Using VASP with HSE06, I calculated the ionisation energy and electron affinity of 11 films with (010) faces, and these are the values. I used structures that had been relaxed beforehand with PBE.

```
crystal          crystal structure             film  ionisation energy (eV)  electron affinity (eV)
Sc2BiN3(010)                  Immm            7.2 Å                     3.7                    2.78
GeSnSb2Te5(010)                 Cm            6.2 Å                     4.8                    3.77
Ge2Sb2Te5(010)                  Cm           12.2 Å                     4.8                    4.07
In3SbP2(010)                  Imm2           13.1 Å                     5.0                    3.96
Ge5Te4S(010)                    Cm            8.3 Å                     5.1                    3.88
AgBiS(010)                    Pnma            6.6 Å                     5.2                    4.12
SnS(010)                      Pnma            8.0 Å                     5.5                    3.86
Si3Ge(010)                  P2_1/m  5.8 Å, H-capped                     5.6                    2.76
Ga3As2P(010)                  Imm2            6.0 Å                     5.6                    4.49
Na2Au2TeSe(010)               Amm2            9.3 Å                     5.8                    2.91
Mg2ZnCdO4(010)                  Cm            5.1 Å                     6.6                    3.41
```

Across these crystals, the ionisation energy shows no clear dependence on the electron affinity.